**Elastic constant C44, elastic constant C13 and minimum optical phonon frequency of crystals that contain indium, calculated values**

This entry collects the elastic constant C44, elastic constant C13 and minimum optical phonon frequency of 7 crystals that contain indium. The values are results of MACE-MPA-0+D3(BJ) calculations performed with MACE.

| crystal | structure | C44 (GPa) | C13 (GPa) | min. optical phonon at Γ (cm⁻¹) |
|---|---|---|---|---|
| YSc2InN4 | R3m | 116 | 93 | 93.7 |
| AlInO3 | R3c | 91 | 90 | 140.2 |
| In2CdSnO6 | P-3m1 | 30 | 125 | 44.9 |
| GaIn3Bi2As2 | P-4m2 | 23 | 45 | 34.5 |
| AlInAg2O4 | P-6m2 | 22 | 74 | 23.4 |
| InS | P6_3/mmc | 17 | 11 | 27.0 |
| GaInSeS | P-6m2 | 10 | 11 | 20.8 |

Of the crystals in the table, AlInO3 has the highest minimum optical phonon frequency, at 140.2 cm⁻¹, and GaInSeS the lowest, at 20.8 cm⁻¹. Crystals with a higher elastic constant C44 tend, on the whole, to have a higher minimum optical phonon frequency as well. An exception is found in YSc2InN4 and AlInO3. The elastic constant C44 of YSc2InN4 is higher (116 GPa against 91 GPa), but its minimum optical phonon frequency, at 93.7 cm⁻¹, is lower than that of AlInO3, at 140.2 cm⁻¹.